The following table gives the calculated lattice parameter a and net spin moment per atom for each of 8 crystals of the Cu3Au type. All values were obtained with PBEsol in Quantum ESPRESSO.

```
crystal   a (Å)  net moment per atom (μB)
Mn3Pt    3.5900                     0.413
MnPd3    3.8568                     1.103
Fe3Pt    3.6776                     2.081
FeCo3    3.4885                     1.854
MnPt3    3.8690                     1.050
CoCu3    3.5395                     0.312
NiIr3    3.7640                     0.401
MnNi3    3.5043                     1.155
```

No clear tendency links the lattice parameter a with the net spin moment per atom in this set of crystals. The net spin moment per atom ranges from 0.312 μB for CoCu3 to 2.081 μB for Fe3Pt.